Crystals of three elements: band gaps

The band gaps shown below were computed for 15 crystals of three elements using LDA in GPAW. All calculations start from crystal structures that were first relaxed with PBEsol. The mean atomic mass is not a result of the calculations but follows directly from the chemical formula.

| crystal | structure | mean atomic mass (u) | band gap (eV) |
|---|---|---|---|
| MnAl2Ni3 | P4/mmm | 47.50 | 0.0 |
| LiInO2 | P4_12_12 | 38.44 | 1.7 |
| Mn5FeGe2 | Amm2 | 59.47 | 0.0 |
| GaIn2Sb3 | Imm2 | 110.77 | 0.0 |
| MgHgS2 | P6_3mc | 72.25 | 0.7 |
| Ga2SbAs | P-4m2 | 84.03 | 0.0 |
| MgCdTe2 | P-4m2 | 97.98 | 1.3 |
| BaTiO3 | R3m | 46.64 | 2.3 |
| TiZnO3 | C2/m | 32.25 | 3.0 |
| Pd2SiGe | Pmma | 78.39 | 0.0 |
| SrMgF4 | P4/mmm | 31.32 | 5.5 |
| Li3PO4 | Pmn2_1 | 14.47 | 6.0 |
| Ga2PbO4 | Cc | 58.66 | 3.4 |
| Hg2SeS | P3m1 | 128.05 | 0.0 |
| AlB3N4 | Pm | 14.43 | 2.6 |

The band gap and the mean atomic mass broadly move in opposite directions: where the band gap is larger, the mean atomic mass is usually lower. Among the departures from this tendency is MgCdTe2. Its band gap of 1.3 eV exceeds the 0.0 eV of MnAl2Ni3, whereas its mean atomic mass (97.98 u) is higher than the 47.50 u found for MnAl2Ni3.